## Net spin moment per atom, density, mean nearest-neighbour distance and formation energy computed for crystals of three elements

We calculated the net spin moment per atom, density, mean nearest-neighbour distance and formation energy of 6 crystals of three elements with PBE+D3(BJ), using VASP 6.6.1, and the results are collected in the following table.

\begin{tabular}{lrrrr}
\hline
crystal & net moment per atom (μB) & density (g/cm³) & mean nearest-neighbour distance (Å) & formation energy (eV/atom) \\
\hline
MnPbF6 (P4/mmm) & 0.49 & 4.157 & 2.0166 & -2.15 \\
GdYBr6 (C2) & 0.88 & 4.332 & 2.7994 & -2.13 \\
ZrVO4 (P-3m1) & 0.17 & 4.507 & 2.0375 & -2.60 \\
RuSbBr6 (P-31m) & 0.12 & 4.733 & 2.5547 & -0.61 \\
VW3S8 (P-6m2) & 0.06 & 6.929 & 2.3902 & -0.96 \\
ReSeS (Imm2) & 0.09 & 8.852 & 2.4267 & -0.29 \\
\hline
\end{tabular}

In general, a larger net spin moment per atom is accompanied by a lower density. An exception is GdYBr6: its net spin moment per atom (0.88 μB) is larger than that of MnPbF6 (0.49 μB), yet its density (4.332 g/cm³) is higher than that of MnPbF6 (4.157 g/cm³). The net spin moment per atom is largest for GdYBr6 (0.88 μB) and smallest for VW3S8 (0.06 μB).